### Maximum atomic spin moments of crystals that contain vanadium: calculated values

I ran LDA calculations in VASP for 10 crystals that contain vanadium, and the table gives their maximum atomic spin moments. I took the structures from an earlier relaxation with PBEsol. The mean atomic mass in the table is not a result of the calculations. It follows from the formula of each crystal.

```
crystal          mean atomic mass (u)  max. spin moment of an atom (μB)
VBe12 (I4/mmm)                     12                              0.00
TiV3O8 (C2/m)                      27                              0.87
V2NiO6 (C2/m)                      29                              1.41
TiNb2VO8 (Cm)                      34                              1.54
VS2 (Pnnm)                         38                              0.68
TiVSn2S8 (C2/m)                    49                              0.80
Ta2NbVO8 (Cmm2)                    53                              1.94
VPd3 (I4/mmm)                      93                              0.00
CsVSb (P4/nmm)                    102                              0.00
LuVIn (Fmm2)                      114                              1.72
```

Averaged over the 4 crystals that contain oxygen, the maximum atomic spin moment is 1.44 μB. For the rest it is 0.53 μB. Across the table, the mean atomic mass and the maximum atomic spin moment vary without a clear pattern between them.